**Crystals that contain nickel compared by product of resistivity and mean free path and formation energy**

The table lists the product of resistivity and mean free path and formation energy of 13 crystals that contain nickel, calculated with PBEsol in GPAW 26.7.0.

| crystal | structure | resistivity × mean free path (×10⁻¹⁶ Ω m²) | formation energy (eV/atom) |
|---|---|---|---|
| NiRu | R-3m | 4.582 | 0.17 |
| NiW3 | Cu3Au type | 6.323 | 0.17 |
| NiCuRu2 | P3m1 | 6.936 | 0.13 |
| InNiCu2 | P4/mmm | 7.889 | -0.05 |
| NiCu2Pt | P4/mmm | 6.645 | -0.05 |
| AlNiCu | P3m1 | 8.747 | -0.14 |
| MgNiBi | half-Heusler | 11.179 | -0.24 |
| AlNiCu2 | P4/mmm | 7.671 | -0.30 |
| Al2Ni | P-3m1 | 9.654 | -0.31 |
| TaNiSi | half-Heusler | 9.181 | -0.38 |
| Al2NiCu | P4/mmm | 10.945 | -0.46 |
| Al3Fe2Ni | P-3m1 | 12.918 | -0.47 |
| Ni3Si | Cu3Au type | 24.197 | -0.52 |

Where the formation energy is higher, the product of resistivity and mean free path tends to be smaller. The trend fails for MgNiBi against TaNiSi. With the higher formation energy (-0.24 eV/atom against -0.38 eV/atom), MgNiBi has the larger product of resistivity and mean free path (11.179 ×10⁻¹⁶ Ω m² against 9.181 ×10⁻¹⁶ Ω m²). The product of resistivity and mean free path ranges from 4.582 ×10⁻¹⁶ Ω m² for NiRu to 24.197 ×10⁻¹⁶ Ω m² for Ni3Si.